**Band gap and volume per atom for crystals of space group Imm2, as calculated**

For 13 crystals of space group Imm2, the table gives the band gap and volume per atom. These are calculated values, obtained with r2SCAN in VASP. Note the difference in origin: the mean atomic mass follows from the formula, while the other values were calculated.

| crystal | mean atomic mass (u) | band gap (eV) | volume per atom (Å³) |
|---|---|---|---|
| GeSn | 95.7 | 0.00 | 28.839 |
| Al2In3Sb5 | 100.7 | 0.69 | 32.783 |
| Sc2GeTe2Se2 | 82.2 | 0.64 | 26.624 |
| Mg2ZnIn | 57.2 | 0.00 | 20.777 |
| AlIn2SbAs2 | 88.0 | 0.40 | 28.670 |
| Ga5P4N | 48.7 | 0.62 | 18.209 |
| Si2N2O | 20.0 | 5.38 | 11.969 |
| NiRu5Si3Ge3 | 72.2 | 0.00 | 12.899 |
| Mg2Cu3O5 | 31.9 | 0.00 | 11.434 |
| LuTaO4 | 70.0 | 2.67 | 12.944 |
| Hf2NbCN2 | 81.7 | 0.00 | 11.535 |
| TaSi4C5 | 35.3 | 0.00 | 11.045 |
| LaTiAl2O6 | 33.7 | 0.72 | 10.188 |

There is a tendency for the mean atomic mass and the volume per atom to rise together: crystals with a higher mean atomic mass usually have a larger volume per atom. Hf2NbCN2 and Ga5P4N go against this. Although Hf2NbCN2 has the higher mean atomic mass of the two (81.7 u and 48.7 u), its volume per atom of 11.535 Å³ is smaller than the 18.209 Å³ of Ga5P4N. The same kind of exception appears with TaSi4C5 and Si2N2O. Here TaSi4C5 is the one with the higher mean atomic mass, 35.3 u as opposed to 20.0 u, yet the volume per atom of TaSi4C5, 11.045 Å³, is smaller than the 11.969 Å³ found for Si2N2O. Sc2GeTe2Se2 and Hf2NbCN2 have nearly the same mean atomic mass, 82.2 u and 81.7 u, but clearly different volumes per atom: 26.624 Å³ and 11.535 Å³. The volume per atom ranges from 10.188 Å³ for LaTiAl2O6 up to 32.783 Å³ for Al2In3Sb5. Calculations of this kind do not tell us whether all of these crystals can actually be made. Some of them exist only on paper.